Computed maximum atomic spin moment and substitution energy for point defects in crystals that contain silicon

Using PBEsol as implemented in Quantum ESPRESSO, we obtain the maximum atomic spin moment and substitution energy of 13 point defects in crystals that contain silicon, shown in the table.

| crystal | crystal structure | defect | max. spin moment of an atom (μB) | substitution energy (eV) |
|---|---|---|---|---|
| Mg2SiSnO6 | R3 | Ga-doped, cell of 40 atoms | 0.06 | 4.807 |
| BeSiN2 | Pna2_1 | Se-doped, cell of 64 atoms | 0.07 | 6.953 |
| TiSiC2 | P3m1 | V-doped, cell of 36 atoms | 0.08 | 0.540 |
| SiGeSnN4 | Cc | In-doped, cell of 28 atoms | 0.12 | 1.343 |
| SiO2 | P3_121 | B-doped, cell of 27 atoms | 0.17 | 4.192 |
| GaNi6Si | P4/mmm | Pt-doped, cell of 32 atoms | 0.18 | -0.197 |
| SiGe2SnO8 | C2 | Bi-doped, cell of 24 atoms | 0.23 | 3.335 |
| Si2N2O | Cmc2_1 | As-doped, cell of 30 atoms | 0.29 | 6.847 |
| SiGeS4 | I-4 | As-doped, cell of 30 atoms | 0.30 | 1.835 |
| TiSi5N8 | Pm | C-doped, cell of 28 atoms | 0.33 | 4.092 |
| Si2SnO6 | C2 | P-doped, cell of 36 atoms | 0.35 | 6.103 |
| TiSiO4 | P321 | Ag-doped, cell of 36 atoms | 0.75 | 12.386 |
| FeCo2Si | Heusler | Ru-doped, cell of 32 atoms | 2.78 | 1.210 |

The maximum atomic spin moment ranges from 0.06 μB for Ga-doped Mg2SiSnO6 to 2.78 μB for Ru-doped FeCo2Si. Knowing the maximum atomic spin moment of a crystal here says little about its substitution energy. The energies given here are for neutral defects, with the pure elements as the source and sink of atoms.